Table of net spin moment per atom, degree of spin polarisation near the Fermi level and density of states near the Fermi level for crystals that contain nickel

Here we compare 10 crystals that contain nickel. We calculate their net spin moment per atom, degree of spin polarisation near the Fermi level and density of states near the Fermi level with SCAN, using VASP 6.6.1. The structures come from an earlier relaxation with PBEsol.

```
crystal             structure  net moment per atom (μB)  degree of spin polarisation (%)  DOS within 0.2 eV of the Fermi level (states/eV per atom)
Mn3Ni2Pt                 Cmmm                      2.27                              3.5                                                        0.3
MnFeCo3Ni3               P4mm                      1.68                             53.6                                                        0.6
Co2NiCu2Ru3              C222                      0.60                             13.4                                                        0.9
InNi3Au3Sn               Pmm2                      0.17                             30.9                                                        0.6
FeNi3                    Pmmm                      1.25                             61.0                                                        0.7
FeNiPt                   P3m1                      1.33                             59.8                                                        0.8
CoNiPd2                 P-6m2                      0.89                             71.0                                                        0.9
SmNiO3       cubic perovskite                      1.20                             99.9                                                        1.3
FeNiPt2                  P2/m                      1.15                             46.7                                                        0.6
AlCoNiCu                 P4mm                      0.46                             32.2                                                        0.6
```

Knowing the net spin moment per atom of a crystal in this table tells us little about its density of states near the Fermi level. Mn3Ni2Pt has the largest net spin moment per atom in the table, 2.27 μB, and InNi3Au3Sn has the smallest net spin moment per atom, 0.17 μB.